Calculated work function and mean nearest-neighbour distance for single layers

revPBE calculations in SIESTA 5.4.2 gave the work function and mean nearest-neighbour distance listed here for 9 single layers.

| crystal | work function (eV) | mean nearest-neighbour distance (Å) |
|---|---|---|
| NiO | 4.45 | 1.9349 |
| CuO | 4.74 | 1.9786 |
| TaO2 | 6.81 | 2.0931 |
| CoS2 | 5.87 | 2.2754 |
| CoSe2 | 5.34 | 2.4257 |
| TiSe2 | 5.22 | 2.5973 |
| CoTe2 | 4.80 | 2.6044 |
| ZrSnSe4 | 5.84 | 2.7501 |
| ZrSnTe4 | 5.18 | 2.9563 |

TaO2 has the largest work function in the table, 6.81 eV, and NiO the smallest work function, 4.45 eV. Across these crystals, work function and mean nearest-neighbour distance do not follow each other in any clear way. Compare CuO and CoTe2: nearly equal work function (4.74 eV, 4.80 eV), clearly different mean nearest-neighbour distance (1.9786 Å, 2.6044 Å).